### Films with (11-20) faces: ionisation energy and electron affinity

Each row holds one of 8 films with (11-20) faces, with its ionisation energy and electron affinity as calculated by PBE in VASP. The crystal structures come from an earlier relaxation with PBEsol.

| crystal | crystal structure | film | ionisation energy (eV) | electron affinity (eV) |
|---|---|---|---|---|
| TiSiGeC(11-20) | P3m1 | 7.3 Å | 4.44 | 4.05 |
| MgO2(11-20) | R-3m | 7.9 Å | 4.49 | 2.22 |
| GaInSb2(11-20) | R3m | 6.7 Å | 4.55 | 4.53 |
| Pb4SeS3(11-20) | R-3m | 10.5 Å | 4.31 | 4.26 |
| AgBr(11-20) | wurtzite | 17.4 Å | 6.06 | 4.64 |
| Si3Ge2Sn(11-20) | P3m1 | 4.0 Å, H-capped | 4.98 | 2.91 |
| Ge2Sn(11-20) | P3m1 | 4.2 Å, H-capped | 4.88 | 3.27 |
| Cd2PI(11-20) | R3m | 6.5 Å | 5.39 | 3.74 |

In these data, the ionisation energy does not follow the electron affinity in any clear way. The table's highest ionisation energy belongs to AgBr(11-20) (6.06 eV), its lowest to Pb4SeS3(11-20) (4.31 eV).